Calculations with UPET 0.3.1 at the PET-MAD-S 1.6+D3(BJ) level supply the maximum zone-centre phonon frequency without LO shift, density and minimum optical phonon frequency of the 20 crystals of space group Cmmm assembled in the table.

```
crystal,"max. phonon at Γ, no LO shift (cm⁻¹)",density (g/cm³),min. optical phonon at Γ (cm⁻¹)
K2Ca2BrCl5,300.76,2.2,-73.95
Rb2Ca2BrCl5,298.77,2.7,-73.98
MgZnH2F2,1475.61,3.5,90.21
SrZnH2F2,1336.33,3.7,-910.40
KAl2AgF8,677.93,4.0,-110.08
Sc3AlN4,721.08,4.3,197.13
KAl2TlF8,656.60,4.7,-27.73
ZrTiO4,800.87,4.9,-191.16
Sc3GaN4,685.99,5.0,84.45
ZnCdH2F2,1479.93,5.3,-84.72
Sc3InN4,628.47,5.5,152.82
AuAsF4,445.67,6.0,-270.89
AuBiBr4,184.30,6.1,-48.36
AuSbF4,430.43,6.1,-245.21
SiGeSn2O8,839.31,6.3,132.71
InAuF4,528.28,6.5,-63.38
GaAuF4,572.89,6.6,15.54
GeSnO4,811.30,6.7,132.34
AuBiF4,430.37,7.1,-188.54
HfSiSn2O8,828.82,7.2,85.37
```

Across the table, the density and the minimum optical phonon frequency appear largely unrelated. In the sequence Sc3AlN4 4.3 g/cm³, Sc3GaN4 5.0 g/cm³, Sc3InN4 5.5 g/cm³, which differs only in one element taken from successive rows of a group, the density increases monotonically. In the table of phonon frequencies, negative values denote imaginary frequencies, and their presence indicates that the structure is not stable in this form.